Calculations with PET-OMat-S in UPET 0.3.1 give the minimum optical phonon frequency, shear modulus, formation energy and bulk modulus of the 19 crystals of space group P4/mmm shown in the table.

| crystal | min. optical phonon at Γ (cm⁻¹) | shear modulus (GPa) | formation energy (eV/atom) | bulk modulus (GPa) |
|---|---|---|---|---|
| MnFe2Co | 198 | 84.91 | 0.04 | 195.8 |
| Nb5WMo4 | 41 | 56.11 | -0.08 | 214.6 |
| Fe2Ni9Pt | 93 | 91.03 | -0.08 | 186.3 |
| Nb5Cr4W | 35 | 41.71 | 0.06 | 204.1 |
| Ga2CuPt | 61 | 17.84 | -0.29 | 121.9 |
| SnPb3Te2S2 | -123 | 22.14 | -0.36 | 47.3 |
| Mn2GaFeC | 153 | 80.78 | -0.15 | 140.0 |
| TiAlN2 | 256 | 155.22 | -1.36 | 221.8 |
| LiCdCu6 | 89 | 27.79 | 0.02 | 101.8 |
| Al3Ni2Ru | 128 | 90.11 | -0.67 | 166.7 |
| Zn2CdNi | 59 | 22.91 | -0.08 | 79.3 |
| Al3Ni2Rh | 123 | 78.03 | -0.78 | 167.6 |
| In4NiAu | 69 | 26.81 | -0.19 | 59.9 |
| Zn2Fe3Ni5 | 66 | 73.63 | -0.12 | 161.4 |
| BaGa4Cu3 | 67 | 21.98 | -0.19 | 56.0 |
| Zn4Ni5Si | 68 | 56.63 | -0.31 | 149.4 |
| Al2CoRu | 175 | 102.05 | -0.61 | 180.4 |
| MnCu3 | 130 | 42.46 | 0.10 | 113.6 |
| ZnAl3Pd12 | 52 | 37.25 | -0.54 | 155.3 |

The highest shear modulus in the table belongs to TiAlN2, with 155.22 GPa. The lowest belongs to Ga2CuPt, with 17.84 GPa. The shear modulus and the bulk modulus tend to rise together: where the shear modulus is higher, the bulk modulus is usually higher too.

An exception: Mn2GaFeC has a higher shear modulus than Nb5Cr4W (80.78 GPa and 41.71 GPa), but the bulk modulus of Mn2GaFeC, 140.0 GPa, is lower than that of Nb5Cr4W, 204.1 GPa. Likewise, Al3Ni2Ru has a higher shear modulus than Nb5WMo4, 90.11 GPa against 56.11 GPa, while the bulk modulus of Al3Ni2Ru is lower than that of Nb5WMo4, 166.7 GPa against 214.6 GPa.

In the table, a negative phonon frequency denotes an imaginary frequency. Its presence shows that the structure is not stable in this form.